For this exercise we computed the mean nearest-neighbour distance and density of 12 crystals of three elements with MACE-MPA-0, using MACE, and collected the results in the following table. Only the mean atomic mass stands apart here, as it is obtained from the formula and not from the calculations.

<table>
<tr><th>crystal</th><th>mean atomic mass (u)</th><th>mean nearest-neighbour distance (Å)</th><th>density (g/cm³)</th></tr>
<tr><td>Au10SnBi (C2)</td><td>191.45</td><td>2.9205</td><td>16.3</td></tr>
<tr><td>HfTaC2 (P-6m2)</td><td>95.87</td><td>2.1665</td><td>11.6</td></tr>
<tr><td>TiRuSb (half-Heusler)</td><td>90.23</td><td>2.6549</td><td>7.8</td></tr>
<tr><td>CrAuO2 (R-3m)</td><td>70.24</td><td>2.0541</td><td>9.1</td></tr>
<tr><td>Ge5Se3S2 (C2/m)</td><td>66.42</td><td>2.7556</td><td>5.1</td></tr>
<tr><td>NbMoN2 (Pmma)</td><td>54.22</td><td>2.2007</td><td>8.6</td></tr>
<tr><td>TaVO4 (Pmn2_1)</td><td>49.31</td><td>1.9257</td><td>7.1</td></tr>
<tr><td>MgCdO2 (P-4m2)</td><td>42.18</td><td>2.0620</td><td>4.8</td></tr>
<tr><td>AlFe3H (Pm-3m)</td><td>39.11</td><td>1.9820</td><td>6.6</td></tr>
<tr><td>MoSiC2 (P-4m2)</td><td>37.01</td><td>1.9220</td><td>5.3</td></tr>
<tr><td>GeSiC2 (P-4m2)</td><td>31.18</td><td>1.9345</td><td>4.5</td></tr>
<tr><td>Li2PdO2 (C2/m)</td><td>30.46</td><td>2.0055</td><td>4.7</td></tr>
</table>

Of all the crystals here, Au10SnBi has the highest density (16.3 g/cm³), while GeSiC2 has the lowest (4.5 g/cm³). Crystals with a higher density tend to have a higher mean atomic mass as well.

You can see an exception in TaVO4 and Ge5Se3S2: TaVO4 has the higher density of the two, 7.1 g/cm³ compared with 5.1 g/cm³, and still its mean atomic mass (49.31 u) is lower than that of Ge5Se3S2 (66.42 u). The lower density of Ge5Se3S2 comes from how much room its atoms occupy, not from their mass: they are in fact heavier than those of TaVO4, but the volume per atom of 21.719 Å³ exceeds the 11.587 Å³ of TaVO4 by enough to reverse the order.